Listed here are 9 films with (110) faces, each with its band gap and electron affinity as calculated in GPAW 26.7.0 at the WC level. The geometries were taken from an earlier relaxation with PBE.

| crystal | crystal structure | film | band gap (eV) | electron affinity (eV) |
|---|---|---|---|---|
| BP(110) | zinc blende | 6.4 Å | 0.63 | 4.96 |
| GaP(110) | zinc blende | 5.8 Å | 0.49 | 4.95 |
| SnS2(110) | Fd-3m | 5.3 Å | 1.09 | 4.86 |
| CdSe(110) | zinc blende | 13.2 Å | 1.07 | 4.67 |
| GaN(110) | zinc blende | 6.4 Å | 1.57 | 4.29 |
| InSb(110) | zinc blende | 11.7 Å | 0.47 | 4.09 |
| GaAs(110) | zinc blende | 4.1 Å | 1.56 | 3.62 |
| ZnTe(110) | zinc blende | 10.9 Å | 1.60 | 3.61 |
| PbS(110) | rock salt | 4.2 Å | 1.74 | 2.99 |

Crystals with a larger band gap mostly have a smaller electron affinity, although the trend is not strict. One exception to this is SnS2(110), which has a larger band gap than InSb(110) (1.09 eV against 0.47 eV), yet its electron affinity of 4.86 eV is larger than the 4.09 eV of InSb(110). The electron affinity ranges from 2.99 eV for PbS(110) up to 4.96 eV for BP(110).